### Selected crystals of three elements and their calculated density of states near the Fermi level, formation energy and mean nearest-neighbour distance

Listed below are 16 crystals of three elements together with their density of states near the Fermi level, formation energy and mean nearest-neighbour distance. These quantities were computed with PBEsol, and the calculations were run in VASP. Of the quantities listed, the mean atomic mass alone is taken from the formula and not from the calculations.

```
crystal	structure	mean atomic mass (u)	DOS within 0.2 eV of the Fermi level (states/eV per atom)	formation energy (eV/atom)	mean nearest-neighbour distance (Å)
Zn3Cu3P4	P-43m	51	0.392	0.03	2.3423
Si4GeSn3	P2	68	0.040	0.13	2.4796
Sc3InN	Pm-3m	53	0.462	-1.24	2.3930
In2WB2	Imm2	87	0.327	0.50	2.1049
WSnS4	Cmmm	72	0.454	-0.28	2.4035
ZrPtP2	P4/nmm	87	0.469	-0.86	2.6080
TaV3C4	Pm-3m	48	0.537	-0.51	2.1125
Pb3SO2	P-3m1	114	0.028	-0.81	2.6544
Ti2GaC	R-3m	44	0.347	-0.80	2.2714
Ti4Al3In	Cmmm	48	0.891	-0.35	2.7818
Zn4SnS5	R-3m	54	0.129	-0.51	2.5453
Ti2SiSn	Pmmm	61	0.658	-0.37	2.7377
Ti4CN3	R-3m	31	0.360	-1.71	2.1082
MnZnO2	P-6m2	38	0.164	-1.30	2.0503
Al5NiCu2	Pmm2	40	0.384	-0.17	2.5207
MnCr2Co	P3m1	54	1.393	0.16	2.4265
```

The values given here reveal no systematic dependence of the density of states near the Fermi level on the mean nearest-neighbour distance. With mean nearest-neighbour distances of 2.4035 Å and 2.4265 Å, WSnS4 and MnCr2Co are nearly alike in this respect. Their densities of states near the Fermi level, however, are 0.454 states/eV per atom and 1.393 states/eV per atom respectively. The density of states near the Fermi level ranges from 0.028 states/eV per atom for Pb3SO2 to 1.393 states/eV per atom for MnCr2Co.